The following density of states near the Fermi level and maximum atomic spin moment values were obtained from GPAW calculations with PBEsol. The set comprised 18 point defects in crystals that contain cobalt.

| crystal | crystal structure | defect | DOS within 0.4 eV of the Fermi level (states/eV per atom) | max. spin moment of an atom (μB) |
|---|---|---|---|---|
| Fe3Co2Ni7 | Pmmm | 14.3% Au | 0.893 | 2.82 |
| AlFeCo2 | Heusler | Co-on-Al antisite, cell of 32 atoms | 0.533 | 2.67 |
| FeCo | CsCl type | Sb-doped, cell of 32 atoms | 0.994 | 2.66 |
| Fe7Co | Im-3m | Co vacancy, cell of 31 atoms | 0.906 | 2.36 |
| CoSi2 | fluorite | Co-on-Si antisite, cell of 24 atoms | 0.411 | 0.51 |
| Ba2CoWO6 | Fm-3m | Sb-doped, cell of 40 atoms | 0.253 | 2.36 |
| FeCoNi | P3m1 | 25% Zn | 1.177 | 2.32 |
| Al2CoNi | P2/m | Pd-doped, cell of 32 atoms | 0.728 | 0.63 |
| Co3Au | Cu3Au type | Au vacancy, cell of 31 atoms | 1.183 | 1.76 |
| Al2CoAg | P4/mmm | Ag vacancy, cell of 31 atoms | 0.393 | 0.52 |
| FeCoB2 | Pmn2_1 | 25% Al | 0.530 | 0.49 |
| Al2CoCu | P4/mmm | Cu vacancy, cell of 31 atoms | 0.426 | 0.37 |
| TiNbCo4 | F-43m | Sn-doped, cell of 24 atoms | 1.417 | 0.39 |
| Co3NiSi8 | Cmmm | Co-on-Si antisite (next to 2 Co and 2 Ni), cell of 24 atoms | 0.406 | 1.07 |
| Co | fcc | Ru-doped, cell of 27 atoms | 1.230 | 1.74 |
| MnCo4Ni3 | P-4m2 | 12.5% Fe | 1.158 | 2.80 |
| Nb2Co7Mo4 | R3m | 25% Fe | 1.304 | 1.93 |
| TaNbCo6 | Fm-3m | Ta vacancy, cell of 31 atoms | 1.166 | 1.03 |

The maximum atomic spin moment and the density of states near the Fermi level appeared unrelated for this set. Of the entries, 3 contain niobium. Their mean density of states near the Fermi level was 1.296 states/eV per atom, against 0.748 states/eV per atom for the others.